For 19 crystals of two elements, the minimum direct gaps below were computed with TM using VASP 6.6.1. The mean atomic mass follows directly from the formula.

\begin{tabular}{lrr}
\hline
crystal & minimum direct gap (eV) & mean atomic mass (u) \\
\hline
SnO2 (rutile) & 1.107 & 50.24 \\
AlAs (P4\_2/mnm) & 1.648 & 50.95 \\
InP (zinc blende) & 0.864 & 72.90 \\
AlN (P4\_2/mnm) & 3.913 & 20.49 \\
AlP (zinc blende) & 3.631 & 28.98 \\
BN (zinc blende) & 9.128 & 12.41 \\
SrO (rock salt) & 3.233 & 51.81 \\
BeO (wurtzite) & 7.623 & 12.51 \\
LiO (P6\_3/mmc) & 2.292 & 11.47 \\
BP (zinc blende) & 3.496 & 20.89 \\
ZnTe (zinc blende) & 1.614 & 96.49 \\
In2O3 (R3m) & 0.932 & 55.53 \\
SrO (P6\_3/mmc) & 2.284 & 51.81 \\
ZnS (wurtzite) & 2.381 & 48.72 \\
Ca3Sb2 (P-3m1) & 1.056 & 72.75 \\
Na2Se (Pn-3m) & 1.441 & 41.65 \\
YN (rock salt) & 0.616 & 51.46 \\
TeO3 (R-3c) & 1.634 & 43.90 \\
ZnO (rock salt) & 2.157 & 40.69 \\
\hline
\end{tabular}

The mean atomic mass mostly falls as the minimum direct gap rises: a larger minimum direct gap tends to come with a lower mean atomic mass. Compare SrO (rock salt) and Na2Se: the minimum direct gap is 3.233 eV against 1.441 eV, so larger for SrO (rock salt), but the mean atomic mass of SrO (rock salt), 51.81 u, is higher than the 41.65 u of Na2Se.